**Crystals of space group P-4m2: calculated net spin moment per atom, band gap and volume per atom**

For 6 crystals of space group P-4m2, the net spin moment per atom, band gap and volume per atom were calculated with LDA, using CP2K 2026.2, and are summarised in the table.

```
crystal	net moment per atom (μB)	band gap (eV)	volume per atom (Å³)
MgMn3Se4	0.0	1.33	23.326
MgMn3Te4	0.0	1.31	29.584
MgMn3S4	0.0	1.02	19.604
MnFeTe2	1.0	0.00	20.820
ZnCuO2	0.2	0.00	11.236
CrCuTe2	0.8	0.00	25.701
```

Steps down the group do not change the band gap monotonically, as the series MgMn3S4 1.02 eV, MgMn3Se4 1.33 eV, MgMn3Te4 1.31 eV shows. The band gap and the net spin moment per atom tend to move in opposite directions, a larger band gap usually being accompanied by a smaller net spin moment per atom. Averaged over the 3 crystals that contain magnesium, the band gap is 1.22 eV. For the remaining crystals the average is 0.00 eV.